# Results for crystals of four elements: volume per atom and density

This table gives computed volume per atom and density for 10 crystals of four elements. The calculations used PBEsol as implemented in VASP 6.6.1. Unlike the other columns, the mean atomic mass comes from the formula.

```
crystal,structure,mean atomic mass (u),volume per atom (Å³),density (g/cm³)
BH8C2N,P-1,4.7,8.6,0.9
CaBeBC,P3m1,18.0,11.9,2.5
Sr8ZrTi7O24,P1,37.8,12.1,5.2
LiMgBN2,I-4m2,14.0,12.6,1.8
K8Ta5Nb3O24,P1,47.0,12.7,6.1
PbHNO4,P1,40.9,13.5,5.0
KHf2BiO6,Fm-3m,70.1,13.6,8.5
SrLi2SnS4,I-42m,43.6,21.7,3.3
CdCu2GeSe4,I-42m,78.5,22.7,5.7
K2YAgCl6,Fm-3m,48.8,28.7,2.8
```

The volume per atom spans from 8.6 Å³ for BH8C2N to 28.7 Å³ for K2YAgCl6. Crystals with a higher mean atomic mass tend to have a larger volume per atom. The trend is not strict. The trend does not hold for CaBeBC and LiMgBN2. CaBeBC has a mean atomic mass of 18.0 u, which is higher than the 14.0 u of LiMgBN2. Its volume per atom of 11.9 Å³ is still smaller than the 12.6 Å³ of LiMgBN2. The 3 crystals that contain boron have a mean volume per atom of 11.0 Å³. The remaining crystals average 17.9 Å³.